The lattice parameter c and elastic constant C33 of 8 crystals of the CdI2 type were obtained from PET-MAD-S 1.6 calculations performed with UPET and are collected in the table.

| crystal | c (Å) | C33 (GPa) |
|---|---|---|
| Mg2Pb | 7.51 | 66.72 |
| Al2Pb | 7.36 | 77.08 |
| Al2In | 7.28 | 95.23 |
| Al2Sn | 7.14 | 96.86 |
| Cu2Ir | 6.30 | 269.89 |
| Nb2C | 5.02 | 332.71 |
| Ta2C | 4.93 | 461.53 |
| V2C | 4.53 | 450.89 |

A tendency is observed for the elastic constant C33 to be lower where the lattice parameter c is larger. Not every pair fits. For Ta2C the lattice parameter c is 4.93 Å and the elastic constant C33 is 461.53 GPa. For V2C they are 4.53 Å and 450.89 GPa. The elastic constant C33 of Ta2C is higher, although its lattice parameter c is larger. The lattice parameter c ranges from 4.53 Å for V2C to 7.51 Å for Mg2Pb. Descending one group in the series V2C 4.53 Å, Nb2C 5.02 Å, Ta2C 4.93 Å, with all other elements unchanged, the lattice parameter c is not altered in a consistent direction.